Below we give the maximum gap near the Fermi level and defect formation energy for 11 oxygen vacancies, as calculated with PBE in VASP.

```
crystal    crystal structure                                     defect  max. gap near the Fermi level (eV)  defect formation energy (eV)
BaO2                  I4/mmm                O vacancy, cell of 23 atoms                                 2.4                        -2.185
Ag2O3                   Fdd2  O vacancy (2-fold site), cell of 29 atoms                                 0.3                         0.253
SiO2                  Pna2_1  O vacancy (site 2 of 2), cell of 23 atoms                                 5.5                         0.910
HfO2                       –         O vacancy, sheet, cell of 35 atoms                                 3.2                         1.803
CaGe2O5                  P-1  O vacancy (site 5 of 5), cell of 31 atoms                                 2.1                         3.607
AlInO3              P6_3/mmc  O vacancy (4-fold site), cell of 29 atoms                                 0.9                         4.467
TiGa2O5                 C2/c  O vacancy (site 3 of 3), cell of 31 atoms                                 1.2                         4.759
ZrHfSi2O8                 Pm  O vacancy (site 4 of 8), cell of 23 atoms                                 1.8                         5.676
MgZnO2                  Amm2  O vacancy (site 6 of 6), cell of 23 atoms                                 1.4                         5.734
Sc2O3                   C2/m  O vacancy (site 4 of 5), cell of 29 atoms                                 2.2                         6.000
LaScTa2O8                 Cm  O vacancy (site 4 of 8), cell of 23 atoms                                 2.4                         6.325
```

In this set, the maximum gap near the Fermi level does not follow the defect formation energy in any evident way. The maximum gap near the Fermi level ranges from 0.3 eV for the O vacancy in Ag2O3 to 5.5 eV for the O vacancy in SiO2.

Defect energies refer to neutral defects, with atoms exchanged with the pure elements.